Crystals that contain silicon and their calculated density and volume per atom

For 16 crystals that contain silicon, we calculated the density and volume per atom with vdW-DF3-opt1, using Quantum ESPRESSO, and collect the results in the following table. The mean atomic mass is given for reference. It depends only on the formula and was not computed.

```
crystal,density (g/cm³),volume per atom (Å³),mean atomic mass (u)
SiO2 (Pa-3),4.48,7.43,20
SiO2 (rutile),4.21,7.90,20
SiC (wurtzite),3.18,10.46,20
Ni2SiGe (P2_1),7.49,12.09,55
NiSi2 (fluorite),4.80,13.24,38
CoNiPd2Si4 (Pm),6.91,13.30,55
MoSi2 (P6_222),6.24,13.49,51
WSi2 (Fddd),9.83,13.52,80
W4Si7Ge (Imm2),10.09,13.77,84
Mo3Si4Ge2 (C2),7.19,13.99,61
W4Si3Ge5 (Imm2),11.34,14.43,99
TaNbSi (Fmmm),10.43,16.02,101
Si3Ge2C (Cmc2_1),3.99,16.77,40
SiSe2 (rutile),4.88,21.11,62
LiCdAgSiSe4 (I-4),4.88,24.32,71
InCdAgSiSe4 (I-4),4.98,28.31,85
```

Looking down the table, one sees that the mean atomic mass mostly follows the volume per atom: crystals with a larger volume per atom usually have a higher mean atomic mass. Si3Ge2C is an exception to this trend: its volume per atom is larger than that of WSi2 (16.77 Å³ against 13.52 Å³), yet its mean atomic mass is lower (40 u against 80 u). The volume per atom is largest for InCdAgSiSe4 (28.31 Å³) and smallest for SiO2 (Pa-3) (7.43 Å³).